Films that contain silicon, calculated minimum direct gap, ionisation energy and electron affinity

Calculated values of minimum direct gap, ionisation energy and electron affinity for 11 films that contain silicon follow. Method: HSE06@PBE. Program: GPAW. Geometries come from a prior relaxation with r2SCAN.

```
crystal         crystal structure             film  minimum direct gap (eV)  ionisation energy (eV)  electron affinity (eV)
Si3As3N(0001)              P6_3/m            5.7 Å                    1.672                   5.737                   4.149
Si3Sn(100)                   C2/m  9.9 Å, H-capped                    1.586                   4.998                   3.439
Sr2HfSiO6(110)              Fm-3m           10.9 Å                    2.903                   6.332                   3.429
SiSn(10-10)              wurtzite  7.3 Å, H-capped                    1.561                   4.891                   3.360
Si3Ge(11-20)                  R3m  7.8 Å, H-capped                    1.829                   5.008                   3.179
Si4GeSn(11-20)               P3m1  6.1 Å, H-capped                    2.081                   5.159                   3.078
SiGe2(100)                   Imma  7.9 Å, H-capped                    1.866                   4.847                   2.981
MgSiO3(001)                  C2/c            9.8 Å                    5.123                   7.508                   2.537
Li2SiO3(110)               Cmc2_1            9.2 Å                    6.378                   8.155                   2.000
Y2Si2O7(010)               P2_1/c           16.2 Å                    5.902                   7.739                   1.836
Rb2SiF6(110)                Fm-3m           11.9 Å                    8.714                   9.857                   1.144
```

- The largest electron affinity belongs to Si3As3N(0001) (4.149 eV), the smallest electron affinity to Rb2SiF6(110) (1.144 eV).
- Where the minimum direct gap is larger, the electron affinity is mostly smaller.
- Against this, Si3As3N(0001) has a larger minimum direct gap than SiSn(10-10) (1.672 eV against 1.561 eV) but a larger electron affinity (4.149 eV against 3.360 eV).